Crystals with the zinc-blende structure: band gap, lattice parameter a and density

We ran rVV10 calculations in Quantum ESPRESSO for 9 crystals with the zinc-blende structure. The table shows the resulting band gap, lattice parameter a and density.

| crystal | band gap (eV) | a (Å) | density (g/cm³) |
|---|---|---|---|
| SiC | 1.58 | 4.4016 | 3.123 |
| BP | 1.40 | 4.5730 | 2.902 |
| InN | 0.00 | 5.0804 | 6.525 |
| SiGe | 0.65 | 5.6089 | 3.791 |
| AlAs | 1.51 | 5.7616 | 3.539 |
| TaGe | 0.00 | 5.8754 | 8.304 |
| InP | 0.29 | 5.9649 | 4.563 |
| GeTe | 0.00 | 6.7753 | 4.276 |
| PbSe | 0.41 | 6.8855 | 5.823 |

BP has the lowest density of all entries. TaGe has the highest density. Compare the density and band gap columns. Mostly, where the density is higher, the band gap is smaller. The trend is not strict. For PbSe the density is 5.823 g/cm³, for GeTe it is 4.276 g/cm³. So PbSe has the higher density. But the band gap of PbSe (0.41 eV) is larger than that of GeTe (0.00 eV).